**Calculated formation energy, maximum zone-centre phonon frequency without LO shift and density of crystals of space group P4/nmm**

Using MACE 0.3.16 and MACE-MPA-0+D3(BJ), we obtained the formation energy, maximum zone-centre phonon frequency without LO shift and density of 14 crystals of space group P4/nmm, listed in the table that follows. The mean atomic mass needs no calculation beyond the formula of each crystal.

```
crystal	mean atomic mass (u)	formation energy (eV/atom)	max. phonon at Γ, no LO shift (cm⁻¹)	density (g/cm³)
As2Se2O	64.76	-0.3225	418.6	5.78
Sb2Se2O	83.49	-0.6579	345.3	6.34
LiSbSe2	71.66	-0.6600	247.3	5.07
ZnSnO2	54.02	-1.3458	530.6	6.04
ZnSn2O3	58.47	-1.3867	522.0	5.71
BiBrO	101.63	-1.4553	472.5	8.18
Na2InH4ClO4	22.02	-1.5271	3530.5	2.71
BiClO	86.81	-1.5519	474.3	7.76
SrSnBr4	87.66	-1.6342	207.7	4.55
Na2GaH4ClO4	18.27	-1.6458	3517.3	2.50
ScBiS2O	66.81	-1.7325	535.3	5.70
LuBiS2O	92.81	-1.8756	478.7	7.49
YBiS2O	75.60	-1.8915	512.7	5.95
Na2ScH4ClO4	16.20	-1.8919	3514.8	2.02
```

Broadly, where the mean atomic mass is higher, the maximum zone-centre phonon frequency without LO shift is lower. LuBiS2O and LiSbSe2 run against this pattern. LuBiS2O has the higher mean atomic mass (92.81 u vs. 71.66 u), and still its maximum zone-centre phonon frequency without LO shift, 478.7 cm⁻¹, is higher than the 247.3 cm⁻¹ found for LiSbSe2. The maximum zone-centre phonon frequency without LO shift ranges from 207.7 cm⁻¹ for SrSnBr4 to 3530.5 cm⁻¹ for Na2InH4ClO4.